Crystals that contain iron: maximum atomic spin moment and band gap on the k-point mesh

Below are 11 crystals that contain iron. Their maximum atomic spin moment and band gap on the k-point mesh were calculated using r2SCAN as implemented in VASP. All structures were relaxed with PBE+U before these calculations. Gaps under 0.1 eV are given as zero.

```
crystal      structure  max. spin moment of an atom (μB)  gap on the k-point mesh (eV)
LiFeF4          P2_1/c                               4.3                           2.8
TlCdFeF6         P-31c                               4.3                           2.2
Rb2MnFeF8       P2_1/c                               4.3                           1.3
Li3MnFe3O8        R-3m                               4.1                           0.9
Li5FeNi4O10       R-3m                               4.1                           0.0
FeNi2As2O9          P1                               4.0                           0.7
Ca2Tl2FeO6        Cmce                               3.9                           0.0
KZrFeF7           Cmcm                               3.7                           1.2
CaV4Fe3O12        C2/m                               3.7                           0.0
Zn2FeAs2O8      P2_1/c                               3.7                           0.0
Na8Li6Fe2O9         P1                               3.5                           0.0
```

- Averaged over the 7 crystals that contain oxygen, the band gap on the k-point mesh is 0.2 eV. For the others it is 1.9 eV.
- On the whole, the maximum atomic spin moment is larger where the band gap on the k-point mesh is larger.
- The tendency does not hold for KZrFeF7 against Li5FeNi4O10: the band gap on the k-point mesh is larger for KZrFeF7 (1.2 eV against 0.0 eV), whereas its maximum atomic spin moment is smaller (3.7 μB against 4.1 μB).